The surface energy, minimum direct gap and electron affinity of films with (110) faces that contain oxygen

The table below lists the surface energy, minimum direct gap and electron affinity of 11 films with (110) faces that contain oxygen, all calculated with r2SCAN in VASP.

| crystal | crystal structure | film | surface energy (J/m²) | minimum direct gap (eV) | electron affinity (eV) |
|---|---|---|---|---|---|
| MgZn4O5(110) | I4/mmm | 8.5 Å | 0.9 | 1.981 | 3.396 |
| ZnCdO2(110) | P4/mmm | 9.0 Å | 0.6 | 1.908 | 4.401 |
| ZrTiO4(110) | C2/m | 11.0 Å | 0.8 | 3.736 | 3.626 |
| Zn3SO2(110) | Cmc2_1 | 10.2 Å | 0.7 | 2.202 | 4.409 |
| BaWO4(110) | I4_1/amd | 5.7 Å | 0.4 | 5.131 | 2.207 |
| TiO2(110) | P4_2/mnm | 9.7 Å | 1.0 | 1.750 | 5.971 |
| Li2SiO3(110) | Cmc2_1 | 9.3 Å | 1.1 | 4.985 | 1.051 |
| Ba2YNbO6(110) | Fm-3m | 6.0 Å | 1.3 | 2.779 | 2.448 |
| MgO(110) | rock salt | 6.0 Å | 2.5 | 2.578 | 2.329 |
| WSnO4(110) | I4_1md | 4.8 Å | −0.1 | 3.743 | 2.766 |
| BiVO4(110) | I4_1/amd | 5.2 Å | 0.5 | 3.630 | 4.402 |

The largest electron affinity in the table belongs to TiO2(110) (5.971 eV), the smallest to Li2SiO3(110) (1.051 eV). On the whole, the minimum direct gap is smaller where the electron affinity is larger. This is a tendency, not a strict law. The tendency does not hold for ZrTiO4(110) and MgO(110). Here the crystal with the larger electron affinity, ZrTiO4(110) (3.626 eV against 2.329 eV), has the larger minimum direct gap: 3.736 eV against 2.578 eV. The same kind of exception appears when BiVO4(110) is set beside MgZn4O5(110). Here BiVO4(110) has the larger electron affinity (4.402 eV, compared with 3.396 eV), and yet its minimum direct gap is larger (3.630 eV, compared with 1.981 eV). In electron affinity, Zn3SO2(110) and BiVO4(110) are almost alike, at 4.409 eV and 4.402 eV. In minimum direct gap they are not: Zn3SO2(110) has 2.202 eV, BiVO4(110) has 3.630 eV.